Mean nearest-neighbour distance and density of crystals that contain boron

Listed here are 14 crystals that contain boron together with their mean nearest-neighbour distance and density. The values were computed with r2SCAN+SOC in the unnamed code.

```
crystal	mean nearest-neighbour distance (Å)	density (g/cm³)
IrB2 (P6_3/mmc)	2.03	12.47
ThRu3B2 (P6/mmm)	2.36	11.42
WB3 (R-3m)	1.87	9.83
LaRu3B2 (P6/mmm)	2.34	9.46
ThB2C (R-3m)	1.78	8.91
ThB6 (Pm-3m)	1.82	7.11
InBN2 (R3m)	1.70	6.05
InBSb2 (P3m1)	2.44	5.89
InGeB (P6_3/mmc)	2.46	5.87
Ga3InBSb5 (R3m)	2.57	5.62
ThB12 (Fm-3m)	1.83	5.48
Ge2B13 (R-3m)	1.80	3.39
ScAl2BN4 (P3m1)	1.79	3.34
K2ScBO4 (F-43m)	1.98	2.72
```

The values of the density and of the mean nearest-neighbour distance appear unrelated in this table. The mean nearest-neighbour distance ranges from 1.70 Å for InBN2 to 2.57 Å for Ga3InBSb5.